For each of 12 point defects in crystals that contain phosphorus, the table gives the outward shift of the neighbours, defect formation energy and maximum shift of a host atom as calculated with SevenNet-0 in SevenNet.

```
crystal      crystal structure                                                                       defect  mean outward shift of neighbours (Å)  defect formation energy (eV)  max. shift of a host atom (Å)
Y2PCl3                  P4/mmm                                                  Y vacancy, cell of 23 atoms                                 0.074                          5.49                          0.113
Al2AsP                      Cm                                    P vacancy (site 1 of 3), cell of 35 atoms                                -0.326                          3.83                          0.416
Al5As2P3                   R3m                                    P vacancy (site 3 of 3), cell of 29 atoms                                -0.321                          3.80                          0.527
GaAlP2                   I-42d                                                 Al vacancy, cell of 31 atoms                                -0.275                          3.35                          0.278
Al5GaP6                     Cm                                   Al vacancy (site 2 of 5), cell of 35 atoms                                -0.288                          3.26                          0.302
Hf2Si2PI                  P4mm                                                  I vacancy, cell of 23 atoms                                 0.009                          2.57                          0.031
Al4AsP3                   Amm2   Al-on-As antisite, −1% biaxial strain in the (001) plane, cell of 32 atoms                                 0.099                          2.48                          0.113
Al4Ga3AsP6                 R3m                          Ga vacancy (next to 3 As and 1 P), cell of 55 atoms                                -0.316                          1.97                          0.331
B3AsP2                   I-4m2                                    B vacancy (next to 4 P), cell of 29 atoms                                 0.007                          1.83                          0.020
Al4SbAs2P                  I-4                                           Sb-on-P antisite, cell of 32 atoms                                 0.226                          1.02                          0.227
Al10Sb5As4P                 P1                             P-on-As antisite (site 4 of 4), cell of 40 atoms                                -0.084                         -0.10                          0.096
GaInSbP                   Pmm2  P-on-Sb antisite, −1.6% biaxial strain in the (001) plane, cell of 32 atoms                                -0.212                         -0.33                          0.235
```

At the top of the outward shift of the neighbours range is the Sb-on-P antisite in Al4SbAs2P with 0.226 Å, and at the bottom is the P vacancy in Al2AsP with -0.326 Å. Crystals with a larger maximum shift of a host atom mostly have a smaller outward shift of the neighbours. The tendency does not hold for the Sb-on-P antisite in Al4SbAs2P and the B vacancy in B3AsP2. With 0.227 Å against 0.020 Å, the Sb-on-P antisite in Al4SbAs2P has the larger maximum shift of a host atom, but its outward shift of the neighbours, 0.226 Å, is larger than that of the B vacancy in B3AsP2, 0.007 Å. Comparing the Al-on-As antisite in Al4AsP3 with the I vacancy in Hf2Si2PI gives another exception, since for the Al-on-As antisite in Al4AsP3 a larger maximum shift of a host atom (0.113 Å against 0.031 Å) comes together with an outward shift of the neighbours that is larger (0.099 Å against 0.009 Å). For the crystals that contain gallium, 4 in all, the mean outward shift of the neighbours comes to -0.273 Å, against -0.040 Å for the remaining ones. For the neutral defects listed, the energies are given for atoms exchanged with the pure elements.